### Calculated minimum optical phonon frequency, transverse speed of sound, shear modulus and density for crystals of space group C2/m that contain platinum

The table below lists the minimum optical phonon frequency, transverse speed of sound, shear modulus and density of 13 crystals of space group C2/m that contain platinum, calculated with MACE-MPA-0 in MACE 0.3.16.

| crystal | min. optical phonon at Γ (cm⁻¹) | transverse speed of sound (km/s) | shear modulus (GPa) | density (g/cm³) |
|---|---|---|---|---|
| Na4PtRuSb4 | 42.21 | 1.41 | 11 | 5.636 |
| Pt4SiGe | −28.42 | 1.49 | 34 | 15.424 |
| HgPd2Pt | 74.00 | 1.65 | 41 | 15.123 |
| NiCu2Pt | 96.36 | 2.32 | 67 | 12.388 |
| FeCoPt | 82.81 | 2.40 | 75 | 12.953 |
| MnNi2Pt | 96.54 | 2.59 | 79 | 11.788 |
| CoPt | 77.02 | 2.34 | 86 | 15.645 |
| Fe4NiPtIr2 | 73.64 | 2.62 | 94 | 13.630 |
| Co4NiPt2 | 80.28 | 2.70 | 94 | 12.909 |
| MnFeNi4Pt2 | 76.90 | 2.85 | 97 | 11.981 |
| Co3Pt2 | 119.04 | 2.66 | 102 | 14.392 |
| Co2NiPt | 108.59 | 2.86 | 102 | 12.452 |
| NiPtRu2 | 90.81 | 2.97 | 122 | 13.834 |

Within this table, minimum optical phonon frequency cannot be predicted from density in any evident way. Although the density is nearly equal for Pt4SiGe (15.424 g/cm³) and HgPd2Pt (15.123 g/cm³), their minimum optical phonon frequency differs clearly: −28.42 cm⁻¹ against 74.00 cm⁻¹. Negative values in the phonon table are used to denote imaginary frequencies, and an imaginary frequency indicates that the structure is not stable in this form. Not all of these crystals are necessarily accessible in practice. Such calculations cannot show this, and some of the structures are hypothetical.